Computed maximum shift of a host atom, defect formation energy and maximum gap near the Fermi level of cadmium vacancies

We calculated the maximum shift of a host atom, defect formation energy and maximum gap near the Fermi level of 9 cadmium vacancies with PBEsol in the unnamed code. The table reports the results.

| crystal | crystal structure | defect | max. shift of a host atom (Å) | defect formation energy (eV) | max. gap near the Fermi level (eV) |
|---|---|---|---|---|---|
| MgCdSeS | Pmm2 | Cd vacancy, cell of 31 atoms | 0.875 | 3.72 | 1.25 |
| CdBiBrO2 | P2_1/m | Cd vacancy, cell of 29 atoms | 0.842 | 4.71 | 2.32 |
| Mg2ZnCdO4 | P3m1 | Cd vacancy, cell of 31 atoms | 0.500 | 4.87 | 1.20 |
| CaCdSi2O6 | C2/c | Cd vacancy, cell of 39 atoms | 0.403 | 5.58 | 3.79 |
| Zn5Cd5Te8S2 | Cm | Cd vacancy (site 4 of 5), cell of 39 atoms | 0.343 | 2.05 | 0.32 |
| MgCdTe2 | P3m1 | Cd vacancy, cell of 35 atoms | 0.306 | 2.83 | 1.35 |
| BaSrCd4P4 | C2/m | Cd vacancy (site 1 of 2), cell of 29 atoms | 0.234 | 2.31 | 0.81 |
| CdHgS2 | R3m | Cd vacancy, cell of 27 atoms | 0.199 | 3.63 | 0.36 |
| ScInCdO4 | R3m | Cd vacancy, cell of 48 atoms | 0.100 | 5.48 | 1.39 |

Of all crystals in the table, the Cd vacancy in CaCdSi2O6 has the highest defect formation energy, at 5.58 eV. The lowest defect formation energy belongs to the Cd vacancy in Zn5Cd5Te8S2, at 2.05 eV. As a rule, a larger maximum gap near the Fermi level goes with a higher defect formation energy, though the rule need not hold for every pair. The Cd vacancy in MgCdTe2 and the Cd vacancy in Mg2ZnCdO4 form an exception. The maximum gap near the Fermi level of the Cd vacancy in MgCdTe2 (1.35 eV) is larger than that of the Cd vacancy in Mg2ZnCdO4 (1.20 eV). Even so, the defect formation energy of the Cd vacancy in MgCdTe2 (2.83 eV) is lower than that of the Cd vacancy in Mg2ZnCdO4 (4.87 eV). A mean defect formation energy of 5.16 eV holds for the 4 crystals that contain oxygen. The rest have a mean of 2.91 eV.